**Minimum optical phonon frequency, estimated Vickers hardness, Poisson's ratio and longitudinal speed of sound of crystals that contain indium from calculation**

For 16 crystals that contain indium, we calculated the minimum optical phonon frequency, estimated Vickers hardness, Poisson's ratio and longitudinal speed of sound with PET-OMAD-S, using UPET. The results are given below.

| crystal | min. optical phonon at Γ (cm⁻¹) | estimated Vickers hardness (GPa) | Poisson's ratio | longitudinal speed of sound (km/s) |
|---|---|---|---|---|
| In2B3As5 (Imm2) | 59.83 | 7.6 | 0.26 | 5.2 |
| In4SbP3 (P-43m) | 54.14 | 4.2 | 0.29 | 4.3 |
| AlIn5P6 (P-4m2) | 48.07 | 4.9 | 0.29 | 5.0 |
| AlGaIn2N4 (P-42m) | 129.35 | 11.4 | 0.29 | 6.5 |
| AlIn3Sb2As2 (C2) | 45.02 | 3.5 | 0.30 | 3.9 |
| Al2In2Sb3As (R3m) | 28.80 | 3.4 | 0.30 | 3.9 |
| In4SbAs2P (I-42m) | 49.93 | 3.8 | 0.30 | 4.0 |
| In3SbAs2 (Cm) | 30.57 | 3.4 | 0.30 | 3.7 |
| Ga3In5Sb5P3 (Pm) | 23.65 | 3.4 | 0.31 | 3.9 |
| In3SbAsP (P3m1) | 33.40 | 3.4 | 0.31 | 3.9 |
| AlIn7N8 (Pm) | 63.39 | 8.3 | 0.32 | 5.7 |
| Al2InAs2N (I-4m2) | 56.74 | 5.2 | 0.32 | 5.3 |
| InBSb2 (P3m1) | 37.90 | 3.3 | 0.33 | 3.7 |
| Al2InAsN2 (I-4m2) | 116.78 | 6.8 | 0.33 | 6.1 |
| Ga2In2AsN3 (Cm) | 60.02 | 5.9 | 0.33 | 4.9 |
| In6SbAs4P (P3m1) | 18.51 | 2.9 | 0.33 | 3.7 |

Values of the minimum optical phonon frequency lie between 18.51 cm⁻¹, for In6SbAs4P, and 129.35 cm⁻¹, for AlGaIn2N4. Crystals with a higher minimum optical phonon frequency tend to have a higher estimated Vickers hardness as well. The trend does not hold for InBSb2 and Al2In2Sb3As. Although the minimum optical phonon frequency of InBSb2 is higher (37.90 cm⁻¹ compared with 28.80 cm⁻¹), its estimated Vickers hardness is lower, at 3.3 GPa against 3.4 GPa. Crystals that contain nitrogen, 5 in number, have a mean minimum optical phonon frequency of 85.26 cm⁻¹, whereas the others have one of 39.07 cm⁻¹.